Lattice parameter a, lattice parameter b and maximum zone-centre phonon frequency without LO shift of crystals of space group Pmma that contain zinc

Here are calculated values for 9 crystals of space group Pmma that contain zinc, covering lattice parameter a, lattice parameter b and maximum zone-centre phonon frequency without LO shift, obtained with PBE using the unnamed plane-wave code.

```json
[
  {"crystal": "ZnPb", "a (Å)": 4.400, "b (Å)": 3.877, "max. phonon at Γ, no LO shift (cm⁻¹)": 141},
  {"crystal": "ZnIn", "a (Å)": 5.448, "b (Å)": 3.414, "max. phonon at Γ, no LO shift (cm⁻¹)": 157},
  {"crystal": "ZnCu", "a (Å)": 4.250, "b (Å)": 2.844, "max. phonon at Γ, no LO shift (cm⁻¹)": 221},
  {"crystal": "ZnAl", "a (Å)": 4.802, "b (Å)": 2.863, "max. phonon at Γ, no LO shift (cm⁻¹)": 260},
  {"crystal": "MgZn", "a (Å)": 4.669, "b (Å)": 3.133, "max. phonon at Γ, no LO shift (cm⁻¹)": 261},
  {"crystal": "ZnCdPbO4", "a (Å)": 6.358, "b (Å)": 3.415, "max. phonon at Γ, no LO shift (cm⁻¹)": 557},
  {"crystal": "ZnCdSnO4", "a (Å)": 6.256, "b (Å)": 3.298, "max. phonon at Γ, no LO shift (cm⁻¹)": 647},
  {"crystal": "ZnCdGeO4", "a (Å)": 6.125, "b (Å)": 3.145, "max. phonon at Γ, no LO shift (cm⁻¹)": 727},
  {"crystal": "ZnCdSiO4", "a (Å)": 6.029, "b (Å)": 3.013, "max. phonon at Γ, no LO shift (cm⁻¹)": 875}
]
```

Crystals with a larger lattice parameter a tend to have a higher maximum zone-centre phonon frequency without LO shift as well, though the trend is not strict. This does not hold for ZnCdPbO4 and ZnCdSiO4: the lattice parameter a of ZnCdPbO4 is larger (6.358 Å compared with 6.029 Å), but its maximum zone-centre phonon frequency without LO shift is lower, 557 cm⁻¹ against 875 cm⁻¹. Of all the entries, ZnCdPbO4 shows the largest lattice parameter a (6.358 Å) and ZnCu the smallest (4.250 Å). Averaged over the 4 entries that contain cadmium, the lattice parameter a is 6.192 Å, while the remaining crystals average 4.714 Å.